## Calculated transverse speed of sound and mean nearest-neighbour distance of crystals that contain chromium

The table lists transverse speed of sound and mean nearest-neighbour distance for 8 crystals that contain chromium, calculated with MACE-MPA-0 in MACE.

| crystal | transverse speed of sound (km/s) | mean nearest-neighbour distance (Å) |
|---|---|---|
| Ti2Cr2CN3 (Cmm2) | 4.53 | 2.0197 |
| CrMoC2 (P4/mmm) | 3.92 | 2.1109 |
| CrMo3 (Fm-3m) | 3.35 | 2.6719 |
| TiCr2MoN4 (P2/m) | 3.37 | 2.0642 |
| CrPtSb2 (P-3m1) | 1.86 | 2.7730 |
| ZrTiCr2N4 (P2/m) | 3.83 | 2.0957 |
| Na2CrInO4 (C2/m) | 3.60 | 2.1747 |
| CrCoRuSi (F-43m) | 2.71 | 2.5108 |

- The transverse speed of sound is highest for Ti2Cr2CN3 (4.53 km/s) and lowest for CrPtSb2 (1.86 km/s).
- The table shows a tendency for the mean nearest-neighbour distance to be smaller in crystals whose transverse speed of sound is higher.
- An exception is CrMoC2: its transverse speed of sound is higher than that of TiCr2MoN4 (3.92 km/s against 3.37 km/s), but its mean nearest-neighbour distance is larger (2.1109 Å against 2.0642 Å).
- Among the 3 crystals that contain titanium, the transverse speed of sound averages 3.91 km/s. The other crystals average 3.09 km/s.